# Calculated minimum optical phonon frequency, formation energy and maximum zone-centre phonon frequency without LO shift for crystals that contain iridium

The table below lists the minimum optical phonon frequency, formation energy and maximum zone-centre phonon frequency without LO shift of 9 crystals that contain iridium. All values were calculated with MACE-MPA-0 in MACE 0.3.16.

| crystal | min. optical phonon at Γ (cm⁻¹) | formation energy (eV/atom) | max. phonon at Γ, no LO shift (cm⁻¹) |
|---|---|---|---|
| PtIr (R-3m) | 88 | 0.0808 | 176.0 |
| Co2NiIr (P3m1) | 92 | 0.0645 | 238.9 |
| Mn6AuIr (P-6m2) | 68 | -0.0005 | 199.7 |
| Ga3In5Ir4 (P-43m) | 43 | -0.1903 | 182.2 |
| NbCoIrRu (Pmmm) | 108 | -0.2923 | 199.5 |
| LiZn2Ir (Heusler) | 145 | -0.3343 | 342.6 |
| PtIr3Si2Ge2 (Amm2) | 57 | -0.3508 | 289.1 |
| IrSO (Cmmm) | -91 | -0.4373 | 556.0 |
| Al2PtIr (Heusler) | 97 | -0.8753 | 282.7 |

Crystals with a higher formation energy tended to have a lower maximum zone-centre phonon frequency without LO shift. Co2NiIr and Ga3In5Ir4 went against this. With 0.0645 eV/atom, Co2NiIr had a higher formation energy than Ga3In5Ir4, which had -0.1903 eV/atom. Even so, the maximum zone-centre phonon frequency without LO shift of Co2NiIr, 238.9 cm⁻¹, was higher than that of Ga3In5Ir4, 182.2 cm⁻¹. Another exception was LiZn2Ir compared with Al2PtIr. With -0.3343 eV/atom, LiZn2Ir had the higher formation energy (against -0.8753 eV/atom for Al2PtIr), yet we obtained a higher maximum zone-centre phonon frequency without LO shift for LiZn2Ir, 342.6 cm⁻¹ against 282.7 cm⁻¹. In the table of phonon frequencies, a negative value stood for an imaginary frequency, which meant that the structure was not stable in this form.